The table lists 20 crystals of space group Fm-3m with their elastic constant C44, Debye temperature, shear modulus and maximum zone-centre phonon frequency without LO shift. We calculate all values with PBEsol in VASP 6.6.1.

```
crystal     C44 (GPa)  elastic Debye temperature (K)  shear modulus (GPa)  max. phonon at Γ, no LO shift (cm⁻¹)
K2InAgCl6           6                          190.4                    9                                293.50
Rb2AgBiCl6          6                          165.0                    9                                281.92
Cs2AgBiBr6          7                          141.0                   10                                174.95
Rb2SnBr6            9                          128.3                    7                                211.02
Rb2SiF6             9                          209.0                    9                                717.53
Sr2CaMoO6          17                          390.2                   38                                845.04
Na2PtH6            18                          296.4                   17                               2116.11
Ba2HgTeO6          42                          282.8                   33                                685.81
Sr2ZrPbO6          56                          449.9                   71                                797.25
Sr6TiO8            57                          467.4                   61                                537.43
NbVAg2O6           61                          496.5                   74                                895.46
CsLaTa2O6          67                          442.2                   90                                753.00
SrHf2PbO6          77                          455.5                   98                                865.76
Sr2ScNbO6          82                          605.9                   97                                851.09
Ba2ZnMoO6          83                          432.8                   63                                767.64
Ba2ZnWO6           84                          399.6                   63                                809.78
K2TaSbO6          101                          629.5                  124                                876.60
K2TaVO6           111                          644.3                  113                                866.66
LaLuAl2O6         155                          663.6                  144                                833.48
LaYAl2O6          157                          737.5                  144                                825.24
```

The maximum zone-centre phonon frequency without LO shift of Na2PtH6 is 2116.11 cm⁻¹. This is the highest value here. The lowest value belongs to Cs2AgBiBr6, at 174.95 cm⁻¹. As a rule, a higher maximum zone-centre phonon frequency without LO shift comes with a higher Debye temperature. The rule is a tendency, not a law. An exception is Na2PtH6 against LaYAl2O6. Its maximum zone-centre phonon frequency without LO shift is higher (2116.11 cm⁻¹ against 825.24 cm⁻¹), yet its Debye temperature is lower (296.4 K against 737.5 K). We see the same break with Sr2CaMoO6 and Sr6TiO8. For Sr2CaMoO6, the maximum zone-centre phonon frequency without LO shift is 845.04 cm⁻¹ and the Debye temperature is 390.2 K. For Sr6TiO8, the maximum zone-centre phonon frequency without LO shift is 537.43 cm⁻¹ and the Debye temperature is 467.4 K. So Sr2CaMoO6 has the higher maximum zone-centre phonon frequency without LO shift, yet its Debye temperature is lower. These calculations do not show whether all of these crystals can be made. Some of them exist only on paper.